This table holds calculated volume per atom and band gap for 9 crystals of space group P-4m2. The method was mBEEF, run in VASP 6.6.1. Mean atomic mass comes from the chemical formula alone. No calculation was needed for it.

| crystal | mean atomic mass (u) | volume per atom (Å³) | band gap (eV) |
|---|---|---|---|
| ZnCdTe2 | 108 | 31.839 | 1.30 |
| MgZnSe2 | 62 | 24.770 | 2.66 |
| CdZnS2 | 60 | 22.493 | 2.24 |
| Al2AsP | 40 | 21.559 | 1.80 |
| GaAlP2 | 40 | 20.418 | 2.16 |
| Al2W5Mo | 134 | 14.932 | 0.00 |
| Ti2MnAl2FePd2 | 59 | 13.547 | 0.00 |
| B2AsP | 32 | 12.512 | 1.48 |
| Na4InBH8Cl2O8 | 18 | 11.594 | 4.42 |

On the whole, a crystal with a larger volume per atom also has a higher mean atomic mass. This is a tendency, not a law. Compare CdZnS2 and Al2W5Mo. CdZnS2 has the larger volume per atom, 22.493 Å³ against 14.932 Å³. But its mean atomic mass, 60 u, is lower than the 134 u of Al2W5Mo. ZnCdTe2 has the largest volume per atom in the table, at 31.839 Å³. Na4InBH8Cl2O8 has the smallest volume per atom, at 11.594 Å³. Split the table in two. The 3 crystals that contain zinc have a mean volume per atom of 26.367 Å³. The others have a mean of 15.760 Å³.